## Density, mean nearest-neighbour distance and formation energy calculated for crystals that contain gallium

The following table gives density, mean nearest-neighbour distance and formation energy for 9 crystals that contain gallium. The values were obtained with PBE, as implemented in VASP. The column with the mean atomic mass follows from the formula alone. Volumes from PBE tend to be slightly larger than measured ones, which makes the densities slightly too low.

| crystal | structure | density (g/cm³) | mean nearest-neighbour distance (Å) | formation energy (eV/atom) | mean atomic mass (u) |
|---|---|---|---|---|---|
| AlGa2P3 | R3 | 3.4 | 2.38 | -0.4830 | 43.23 |
| GaInSb2N4 | R3m | 6.2 | 2.13 | 0.4716 | 60.51 |
| Al3Ga3PN5 | P3m1 | 4.3 | 1.98 | -0.7334 | 32.59 |
| GaInCuAgO4 | P3m1 | 6.5 | 2.01 | -1.1476 | 52.49 |
| Ga3InSbAs3 | Pmm2 | 5.2 | 2.55 | -0.2448 | 83.81 |
| Al2Ga2PN3 | Amm2 | 4.1 | 2.00 | -0.5737 | 33.30 |
| GaH2F | P4/mmm | 3.2 | 1.79 | -0.6657 | 22.68 |
| Ga4SbAs2N | Pm | 5.4 | 2.27 | -0.1152 | 70.56 |
| Zn2Al3GaO8 | Cm | 4.7 | 1.92 | -2.2951 | 29.24 |

In general, the mean atomic mass is higher where the formation energy is higher. GaInSb2N4 does not follow this tendency: its formation energy is higher than that of Ga3InSbAs3 (0.4716 eV/atom compared with -0.2448 eV/atom), yet its mean atomic mass is lower (60.51 u compared with 83.81 u). The 3 crystals that contain antimony have a mean formation energy of 0.0372 eV/atom. For the others, the mean is -0.9831 eV/atom.